On the band gap, volume per atom and density of crystals that contain lutetium

In the table that follows, 6 crystals that contain lutetium are listed together with their band gap, volume per atom and density. These values were not measured but calculated, with r2SCAN in VASP.

```
crystal,band gap (eV),volume per atom (Å³),density (g/cm³)
NaLuS2 (R-3m),2.68,21.58,5.042
LaLuY2O6 (Cm),4.47,14.07,6.934
LuY (P-6m2),0.00,31.27,7.005
LuScTa2O8 (C2),4.29,11.49,8.547
Lu2TaNbO8 (P2),4.00,11.88,8.759
LuPdGe (P6_3mc),0.00,18.95,10.342
```

In most cases, a crystal with a larger volume per atom than another had a smaller band gap. An exception was found in NaLuS2 and LuPdGe. Although the volume per atom was larger for NaLuS2 (21.58 Å³) than for LuPdGe (18.95 Å³), the band gap of NaLuS2 was larger: 2.68 eV against 0.00 eV. Of all the crystals listed, LuY had the largest volume per atom and LuScTa2O8 the smallest.